Below are 14 crystals that contain oxygen. Their band gaps come from B3LYP calculations run in VASP. These values rest on structures relaxed earlier with PBEsol. The mean atomic mass is not a calculated result. It follows directly from the formula.

```
crystal,structure,band gap (eV),mean atomic mass (u)
Li12Mn4SO11,Amm2,1.54,18.25
WMoO6,P2_1/m,1.62,46.97
Cu7AuO4,P2/m,2.23,58.82
NbPb2BiO6,Pmm2,2.79,81.23
ZrTi2Pb3O9,P4/mmm,3.24,63.50
HfSiO4,Cmmm,3.92,45.10
HfTiPb2O6,Imm2,4.15,73.68
Ba2ZrSnO6,P4/mmm,4.16,58.06
ScTaO4,Cmmm,4.40,48.32
ScGa2BiO6,R3,4.68,48.94
CaHfSnPbO6,Pmm2,5.14,64.05
CaCdC2O6,R-3,5.84,27.25
YH3O3,P6_3/m,6.07,19.99
HfSiO4,I4_1/amd,7.47,45.10
```

The band gap ranges from 1.54 eV for Li12Mn4SO11 up to 7.47 eV for HfSiO4 (I4_1/amd). The mean atomic masses do not follow the band gaps in any clear way in these data. Taking only the 4 crystals that contain hafnium, the mean band gap comes to 5.17 eV, against 3.66 eV for the remaining ones.